**Volume per atom and density for a set of crystals of space group R-3m**

The table below lists the volume per atom and density of 17 crystals of space group R-3m, as calculated with PET-OMat-S in UPET 0.3.1. Unlike the other columns, the mean atomic mass is obtained from the formula alone and was not calculated.

\begin{tabular}{lrrr}
\hline
crystal & volume per atom (Å³) & mean atomic mass (u) & density (g/cm³) \\
\hline
MnW & 13.99 & 119.4 & 14.2 \\
TaCuN2 & 12.60 & 68.1 & 9.0 \\
GdMg2Ni9 & 13.33 & 61.2 & 7.6 \\
Co2Cu3 & 11.40 & 61.7 & 9.0 \\
NiMoSi4 & 14.58 & 44.5 & 5.1 \\
Ta2WB6 & 9.11 & 67.8 & 12.4 \\
KLuS2 & 25.04 & 69.5 & 4.6 \\
In2Co3S2 & 15.88 & 67.2 & 7.0 \\
Y2C & 22.92 & 63.3 & 4.6 \\
Ti8C5 & 12.44 & 34.1 & 4.5 \\
Hf3TaN4 & 11.41 & 96.6 & 14.1 \\
W2N & 12.23 & 127.2 & 17.3 \\
TiS & 15.27 & 40.0 & 4.3 \\
GeSb2Te4 & 29.99 & 118.1 & 6.5 \\
Y2Si & 29.85 & 68.6 & 3.8 \\
KLaSe2 & 32.93 & 84.0 & 4.2 \\
VAgSe2 & 20.00 & 79.2 & 6.6 \\
\hline
\end{tabular}

The density and the volume per atom are seen to move in opposite directions in most cases, so that crystals with a higher density tend to show a smaller volume per atom. Exceptions do occur. For In2Co3S2, a density of 7.0 g/cm³ is found together with a volume per atom of 15.88 Å³, and for Ti8C5, a density of 4.5 g/cm³ together with a volume per atom of 12.44 Å³. Thus In2Co3S2 has the higher density, but its volume per atom is larger. Although In2Co3S2 has the larger volume per atom, it is the denser of the two. This is explained by the mean atomic mass: 67.2 u for In2Co3S2 against 34.1 u for Ti8C5. Since density is mean atomic mass divided by volume per atom, the heavier atoms more than make up for the larger volume. The largest volume per atom in the table is found for KLaSe2, at 32.93 Å³, and the smallest volume per atom for Ta2WB6, at 9.11 Å³. With density values of 6.5 g/cm³ and 6.6 g/cm³, GeSb2Te4 and VAgSe2 are nearly matched, but the volume per atom of GeSb2Te4 (29.99 Å³) differs clearly from that of VAgSe2 (20.00 Å³). If the crystals that contain tantalum are taken separately, 3 in number, their mean volume per atom is found to be 11.04 Å³, compared with 19.27 Å³ for the remainder.